VASP calculations with PBEsol gave the mean nearest-neighbour distance and density of the 9 crystals of space group P4/mmm tabulated below. Unlike the other columns, the mean atomic mass comes from the formula alone.

```
crystal	mean nearest-neighbour distance (Å)	density (g/cm³)	mean atomic mass (u)
ScHF2	1.98	2.23	20.99
HfTiCN	2.20	9.75	63.09
VGaCo2	2.46	8.60	59.63
CoCu5	2.49	9.32	62.78
Al6PtRh4Ir	2.58	9.93	80.07
HfRuSe4	2.66	8.21	99.24
CdSn3Te4	3.07	6.77	122.37
Eu4AgAuGe2	3.15	9.01	132.24
NaTlPb2I6	3.34	4.88	140.32
```

In this table, the density does not follow the mean nearest-neighbour distance in any clear way.

These calculations say nothing about whether every crystal listed can be made. Some of them exist only on paper.